## Volume per atom, maximum atomic spin moment, band gap on the k-point mesh and formation energy for a set of crystals of space group Fddd that contain oxygen

Using PBE+U in VASP, I worked out the volume per atom, maximum atomic spin moment, band gap on the k-point mesh and formation energy for 13 crystals of space group Fddd that contain oxygen, and these calculated values make up the table below. A gap below 0.1 eV counts as zero.

| crystal | volume per atom (Å³) | max. spin moment of an atom (μB) | gap on the k-point mesh (eV) | formation energy (eV/atom) |
|---|---|---|---|---|
| K3Ca2VO6 | 14.53 | 0.00 | 2.3 | -2.435 |
| V2HgPt2O8 | 14.50 | 0.00 | 0.7 | -1.522 |
| Na3Sr2VO6 | 14.04 | 0.00 | 2.2 | -2.423 |
| Ni2Cu2O3 | 12.68 | 1.74 | 0.8 | -0.822 |
| Tl3Ni2O4 | 16.42 | 1.78 | 0.0 | -0.766 |
| Ni2HgAs2O8 | 13.37 | 1.79 | 1.2 | -1.336 |
| Ni2HgP2O8 | 12.37 | 1.80 | 2.0 | -1.907 |
| CaCr2P2O10 | 11.19 | 2.57 | 0.0 | -2.610 |
| NaCrAgO3 | 11.55 | 2.97 | 0.2 | -1.539 |
| InFeO2 | 12.75 | 3.70 | 0.0 | -1.256 |
| Mn2Ag4O5 | 13.59 | 3.86 | 0.0 | -0.970 |
| NaFePtO3 | 11.84 | 4.22 | 0.0 | -1.096 |
| K3Mn2BiO6 | 15.02 | 4.61 | 0.6 | -1.721 |

With nearly equal maximum atomic spin moment, 1.78 μB for Tl3Ni2O4 and 1.80 μB for Ni2HgP2O8, the two crystals still have a clearly different band gap on the k-point mesh, 0.0 eV and 2.0 eV. The data suggest that the band gap on the k-point mesh tends to decrease as the maximum atomic spin moment increases, even if not every crystal follows this. K3Mn2BiO6 and Tl3Ni2O4 are a case where the tendency fails, since K3Mn2BiO6 has the larger maximum atomic spin moment (4.61 μB compared with 1.78 μB) but a band gap on the k-point mesh that is larger (0.6 eV compared with 0.0 eV). Likewise, Ni2HgP2O8 has a larger maximum atomic spin moment than V2HgPt2O8 (1.80 μB and 0.00 μB respectively), but the band gap on the k-point mesh of Ni2HgP2O8 is larger, with 2.0 eV against 0.7 eV. If the table is split into the 3 crystals that contain vanadium and the remainder, the mean band gap on the k-point mesh is 1.7 eV for the first group and 0.5 eV for the second.